The mean nearest-neighbour distance, band gap and formation energy shown here for 16 crystals that contain strontium come from r2SCAN calculations run in GPAW. Unlike the other columns, the mean atomic mass is simply worked out from each formula.

| crystal | structure | mean atomic mass (u) | mean nearest-neighbour distance (Å) | band gap (eV) | formation energy (eV/atom) |
|---|---|---|---|---|---|
| Sr3HfTi2O9 | P4/mmm | 45 | 2.13 | 2.245 | -3.4748 |
| BaSr2Ti3O9 | P4/mmm | 40 | 2.12 | 2.228 | -3.4110 |
| Sr3SeO2 | P-3m1 | 62 | 2.72 | 2.115 | -2.6136 |
| SrMg2As2 | P-3m1 | 57 | 2.78 | 1.745 | -1.1631 |
| SrSnB2O6 | R-3 | 32 | 1.56 | 4.709 | -2.6237 |
| BaSrPb6 | Fm-3m | 184 | 3.57 | 0.000 | -0.4573 |
| SrAs2C | R-3m | 62 | 2.12 | 1.028 | 0.0563 |
| SrMg2Pb | P4/mmm | 86 | 3.31 | 0.000 | -0.1139 |
| SrPdPt | Imma | 130 | 2.93 | 0.000 | -0.8096 |
| SrSi2 | P6/mmm | 48 | 2.70 | 0.000 | -0.3533 |
| BaSrSn2S6 | Imm2 | 65 | 2.65 | 0.242 | -1.2082 |
| Sr2HfTiO6 | I4/m | 50 | 2.11 | 3.156 | -3.5288 |
| Sr3P4 | Fdd2 | 55 | 2.59 | 1.116 | -1.1494 |
| KSrI3 | P4/mbm | 101 | 3.35 | 4.097 | -1.9620 |
| SrZr2PbO6 | Cmmm | 57 | 2.20 | 3.519 | -3.1443 |
| Na4SrSeC | P-6m2 | 39 | 2.80 | 0.000 | -0.0235 |

There is a general tendency here: the mean nearest-neighbour distance is mostly larger where the mean atomic mass is higher. Compare SrAs2C with Na4SrSeC. Although the mean atomic mass of SrAs2C is higher (62 u against 39 u), its mean nearest-neighbour distance is smaller, at 2.12 Å against 2.80 Å. BaSrPb6 comes out on top for mean nearest-neighbour distance with 3.57 Å, while SrSnB2O6 sits at the bottom with 1.56 Å.